The table lists the distance to the site's neighbours and substitution energy of 9 point defects in crystals that contain manganese. The values were calculated with PET-OMat-S in UPET.

```
crystal,crystal structure,defect,mean distance to neighbours (Å),substitution energy (eV)
MnRhSb,half-Heusler,"In-doped, cell of 24 atoms",2.69,0.815
MnS,R-3m,"Cu-doped, cell of 28 atoms",2.50,0.663
Mg3MnNi2,Fd-3m,"Zn-doped, cell of 24 atoms",2.48,-0.404
Ta2V3Mn,R-3m,"Nb-doped, cell of 24 atoms",2.57,0.745
Mn2CoIrGe2,P-6m2,"Ru-doped, cell of 36 atoms",2.65,0.207
MnNiP,P-62m,"S-doped, cell of 27 atoms",2.44,0.998
CaMn2Sb2,P-3m1,"Pb-doped, cell of 30 atoms",2.78,1.009
MnGa2S4,I-4,"Pb-doped, cell of 35 atoms",2.75,1.631
MnGaGe,P4/nmm,"Pb-doped, cell of 24 atoms",2.85,1.627
```

Pb-doped MnGa2S4 has the highest substitution energy in the table (1.631 eV). The lowest belongs to Zn-doped Mg3MnNi2 (−0.404 eV). Crystals with a higher substitution energy mostly have a larger distance to the site's neighbours as well. The tendency does not hold for S-doped MnNiP and Ru-doped Mn2CoIrGe2. The substitution energy of S-doped MnNiP is higher: 0.998 eV against 0.207 eV. But its distance to the site's neighbours is smaller: 2.44 Å against 2.65 Å.

Only neutral defects are considered. The pure elements serve as the source and sink of the exchanged atoms.